## Computed elastic constant C33, elastic constant C44, minimum optical phonon frequency and elastic constant C12 of crystals that contain carbon

Below are elastic constant C33, elastic constant C44, minimum optical phonon frequency and elastic constant C12 for 11 crystals that contain carbon. Every value comes from PET-OMat-S calculations done in UPET.

| crystal | structure | C33 (GPa) | C44 (GPa) | min. optical phonon at Γ (cm⁻¹) | C12 (GPa) |
|---|---|---|---|---|---|
| ZrCrCN | R3m | 367.9 | 136.4 | 150.67 | 150.22 |
| Zr2Hf2CN3 | P-6m2 | 473.2 | 71.5 | 61.57 | 94.13 |
| LaYB8C4 | I4/mmm | 589.4 | 61.8 | -123.13 | 236.14 |
| Sc6AlGaC2 | P4/mmm | 214.1 | 78.1 | 119.73 | 40.23 |
| Si3Ge5Sn3C | P3m1 | 134.9 | 35.2 | 33.45 | 35.11 |
| TaNbWC3 | P3m1 | 475.6 | 208.7 | 64.35 | 204.24 |
| Zr5CN4 | R-3m | 381.7 | 153.8 | 97.96 | 135.38 |
| Nb5C2N3 | P-6m2 | 700.7 | 155.2 | 98.26 | 169.61 |
| Ta2Ge2SnC | I-4m2 | 108.5 | 27.2 | 38.16 | 106.11 |
| Cr4GaSiC2 | P-6m2 | 321.0 | 123.2 | 98.40 | 98.94 |
| ThIn4C4 | I4/m | 266.8 | 17.9 | -68.95 | 108.16 |

There is a general tendency for a higher minimum optical phonon frequency to come with a higher elastic constant C44. An exception is Sc6AlGaC2 against TaNbWC3. Its minimum optical phonon frequency is higher (119.73 cm⁻¹ against 64.35 cm⁻¹), yet its elastic constant C44 is lower (78.1 GPa against 208.7 GPa). A further pair goes against the trend as well. Compared with Nb5C2N3, ZrCrCN has the higher minimum optical phonon frequency, 150.67 cm⁻¹ against 98.26 cm⁻¹, but its elastic constant C44, at 136.4 GPa, is lower than the 155.2 GPa of Nb5C2N3. In this table, a minus sign on a phonon frequency means that the frequency is imaginary, and with such a mode the structure cannot be stable in its present form.